Calculations with PET-MAD-S 1.6, performed in UPET 0.3.1, provide the Poisson's ratio, bulk modulus and longitudinal speed of sound of the 12 crystals that contain silicon gathered in the following table.

```
crystal,Poisson's ratio,bulk modulus (GPa),longitudinal speed of sound (km/s)
Si7C5 (Cm),0.22,159.42,10.1
Pd4Si3Ge (Pm),0.31,139.78,5.2
Si22SnC (Amm2),0.23,88.96,7.9
Hf3WSi2 (C2),0.24,154.69,4.8
HfTi5Si4 (P4/m),0.20,126.48,6.7
SiGe6Sn5 (P31m),0.25,53.67,4.2
Si11Sn5 (Pm),0.26,67.02,5.5
Hg3Os4Si3 (C2/m),0.36,135.38,3.7
SiSn7 (P-43m),0.30,42.39,3.6
Si5SnC6 (Pm),0.18,196.66,10.0
SiSn (P3m1),0.27,57.14,4.7
W2SiGe3 (Amm2),0.19,182.45,5.7
```

The longitudinal speed of sound and the Poisson's ratio broadly move in opposite directions: where the longitudinal speed of sound is higher, the Poisson's ratio is usually lower. Not every pair follows this pattern. Although Pd4Si3Ge has a higher longitudinal speed of sound than SiGe6Sn5, 5.2 km/s versus 4.2 km/s, its Poisson's ratio of 0.31 is higher than that of SiGe6Sn5, which is 0.25. For the 3 entries that contain carbon, the mean longitudinal speed of sound comes to 9.3 km/s. The other entries average 4.9 km/s.